Maximum shift of a host atom and maximum gap near the Fermi level across lithium interstitials in crystals that contain nitrogen

What this table holds is the maximum shift of a host atom and maximum gap near the Fermi level of 9 lithium interstitials in crystals that contain nitrogen. None of it is measured: every value comes from PBE calculations run in VASP 6.6.1.

| crystal | crystal structure | defect | max. shift of a host atom (Å) | max. gap near the Fermi level (eV) |
|---|---|---|---|---|
| Si3Ge3N8 | P-6 | Li interstitial, cell of 29 atoms | 0.2 | 2.75 |
| Si2GeSn3N8 | Pm | Li interstitial, cell of 29 atoms | 0.2 | 0.91 |
| Sc2AlN3 | Immm | Li interstitial, cell of 31 atoms | 0.3 | 0.73 |
| AlB7N8 | Cm | Li interstitial, cell of 49 atoms | 0.2 | 3.38 |
| Sc3AlN4 | Pm-3m | Li interstitial, cell of 33 atoms | 0.8 | 0.50 |
| ScN | zinc blende | Li interstitial, cell of 33 atoms | 0.1 | 2.28 |
| ScAl2InN4 | Pm | Li interstitial, cell of 33 atoms | 0.2 | 1.91 |
| Ge3N4 | P31c | Li interstitial, cell of 29 atoms | 0.2 | 1.78 |
| AlN | wurtzite | Li interstitial, cell of 37 atoms | 0.1 | 4.00 |

The Li interstitial in AlN comes out with the largest maximum gap near the Fermi level in the table, 4.00 eV, while the Li interstitial in Sc3AlN4 has the smallest, 0.50 eV. If you sort by maximum gap near the Fermi level, the maximum shifts of a host atom tend to drop as you go, so a larger maximum gap near the Fermi level mostly goes with a smaller maximum shift of a host atom.

Compare the Li interstitial in AlB7N8 with the Li interstitial in ScN. The maximum gap near the Fermi level is larger for the Li interstitial in AlB7N8 (3.38 eV against 2.28 eV), but the maximum shift of a host atom of the Li interstitial in AlB7N8 is larger (0.2 Å against 0.1 Å). If you split the table, the 4 crystals that contain scandium come to a mean maximum gap near the Fermi level of 1.35 eV, and the rest to 2.56 eV.